## Values of elastic constant C13, entropy at 298 K and elastic constant C11 for crystals that contain copper

Each row of the table is one of 7 crystals that contain copper. The columns hold elastic constant C13, entropy at 298 K and elastic constant C11, and these were computed in VASP with PBEsol.

```
crystal     structure  C13 (GPa)  entropy at 298 K (J/(K·mol of atoms))  C11 (GPa)
BaCu2Se2       I4/mmm      47.31                                   43.7      121.7
Cu2HgSiSe4      I-42m      59.04                                   38.2       91.7
Ba2CuIO2         R-3m      29.54                                   37.2       68.5
CuPt             R-3m     144.15                                   36.3      407.5
TiAlCu           P3m1      74.12                                   30.6      179.8
AlCu          WC type      81.21                                   30.0      175.7
Al3Cu            R-3m      85.26                                   28.7      132.8
```

BaCu2Se2 has the highest entropy at 298 K in the table, 43.7 J/(K·mol of atoms). At the other end, Al3Cu has the lowest entropy at 298 K, 28.7 J/(K·mol of atoms). Most crystals with a higher elastic constant C13 have a lower entropy at 298 K. This is a tendency, not a strict rule. The tendency does not hold everywhere. Take CuPt and AlCu. The elastic constant C13 of CuPt is 144.15 GPa and that of AlCu is 81.21 GPa, so CuPt has the higher elastic constant C13. Even so, the entropy at 298 K of CuPt is higher than that of AlCu, 36.3 J/(K·mol of atoms) compared with 30.0 J/(K·mol of atoms).